### Table of band gap, maximum zone-centre phonon frequency without LO shift, minimum optical phonon frequency and lattice parameter a for crystals of space group P3m1 that contain sulfur

Here we collect the band gap, maximum zone-centre phonon frequency without LO shift, minimum optical phonon frequency and lattice parameter a of 8 crystals of space group P3m1 that contain sulfur. The values come from calculations with PBE+D3(BJ), run in SIESTA 5.4.2.

| crystal | band gap (eV) | max. phonon at Γ, no LO shift (cm⁻¹) | min. optical phonon at Γ (cm⁻¹) | a (Å) |
|---|---|---|---|---|
| Zn4SeS3 | 1.9 | 360.8 | 44.65 | 3.845 |
| ZnHgS2 | 0.6 | 329.8 | 36.75 | 3.980 |
| Mg2SeS | 2.9 | 382.2 | 57.86 | 4.120 |
| ZnHgSeS | 0.4 | 297.5 | 28.10 | 4.120 |
| MgZn3Te2S2 | 0.6 | 353.8 | 27.37 | 4.151 |
| Cd2HgSeS2 | 0.2 | 287.2 | 16.26 | 4.229 |
| MgCdTeS | 0.7 | 358.3 | 39.86 | 4.345 |
| MgHg3Te2S2 | 0.0 | 344.6 | 12.15 | 4.396 |

The minimum optical phonon frequency and the band gap tend to rise together. A higher minimum optical phonon frequency usually goes with a larger band gap. An exception is ZnHgSeS. Its minimum optical phonon frequency of 28.10 cm⁻¹ is higher than the 27.37 cm⁻¹ of MgZn3Te2S2. Its band gap of 0.4 eV is smaller than the 0.6 eV of MgZn3Te2S2. The 4 crystals that contain mercury have a mean band gap of 0.3 eV. The others have a mean of 1.5 eV.